Calculated band gap, mean nearest-neighbour distance, formation energy and density of crystals that contain sodium

The table lists the band gap, mean nearest-neighbour distance, formation energy and density of 8 crystals that contain sodium. All values were calculated with PBEsol in GPAW 26.7.0.

```
crystal              band gap (eV)  mean nearest-neighbour distance (Å)  formation energy (eV/atom)  density (g/cm³)
NaSc2AgSe4 (P4/mmm)           0.00                                 2.72                      -1.183            5.389
Na4NiPdAs4 (C2/m)             0.00                                 2.63                      -0.382            4.354
NaSrAs (P-62m)                0.88                                 3.06                      -0.871            3.868
Na4HgP2 (R-3m)                0.93                                 2.69                      -0.349            3.241
Na3CoF6 (Fm-3m)               0.00                                 2.13                      -2.278            3.000
Na2AlTlCl6 (P4/mmm)           0.00                                 2.65                      -1.225            2.729
NaS (P-62m)                   0.71                                 2.51                      -0.853            2.085
NaBH4 (Cmcm)                  6.38                                 1.40                      -0.312            1.093
```

In most pairs of crystals, the one with the larger band gap also has the higher formation energy. NaSrAs is an exception. Its band gap is larger than that of Na4NiPdAs4, 0.88 eV against 0.00 eV. Yet its formation energy is lower, -0.871 eV/atom against -0.382 eV/atom.